Results for crystals of the Cu3Au type: mean nearest-neighbour distance and Debye temperature

The following table holds mean nearest-neighbour distance and Debye temperature of 16 crystals of the Cu3Au type, as computed with MACE-MPA-0 in MACE.

| crystal | mean nearest-neighbour distance (Å) | elastic Debye temperature (K) |
|---|---|---|
| Fe3Pt | 2.645 | 291 |
| Ac3La | 3.941 | 146 |
| NbRu3 | 2.772 | 405 |
| ZnPt3 | 2.777 | 259 |
| TiRh3 | 2.731 | 453 |
| AuPt3 | 2.836 | 205 |
| PtIr3 | 2.742 | 382 |
| PdMo3 | 2.806 | 311 |
| FePt3 | 2.765 | 320 |
| NbCd3 | 3.023 | 297 |
| AlAg3 | 2.897 | 227 |
| NbIr3 | 2.781 | 445 |
| NiIr3 | 2.692 | 407 |
| LiGa3 | 2.885 | 219 |
| Al3Rh | 2.729 | 418 |
| PdIr3 | 2.738 | 385 |

- For the mean nearest-neighbour distance, Ac3La leads the table with 3.941 Å, and Fe3Pt comes last with 2.645 Å.
- The table shows the Debye temperature mostly running against the mean nearest-neighbour distance: larger mean nearest-neighbour distance, lower Debye temperature.
- Not every pair follows the pattern. For NbIr3 and Fe3Pt, the mean nearest-neighbour distances are 2.781 Å and 2.645 Å, so NbIr3 has the larger mean nearest-neighbour distance, yet the Debye temperatures are 445 K and 291 K, and the Debye temperature of NbIr3 is the higher one.
- Replacing one element by the next heavier member of its group raises the mean nearest-neighbour distance each time: NiIr3 2.692 Å, PdIr3 2.738 Å, PtIr3 2.742 Å.
- The mean nearest-neighbour distance hardly separates NbRu3 (2.772 Å) from ZnPt3 (2.777 Å). The Debye temperature does, with 405 K against 259 K.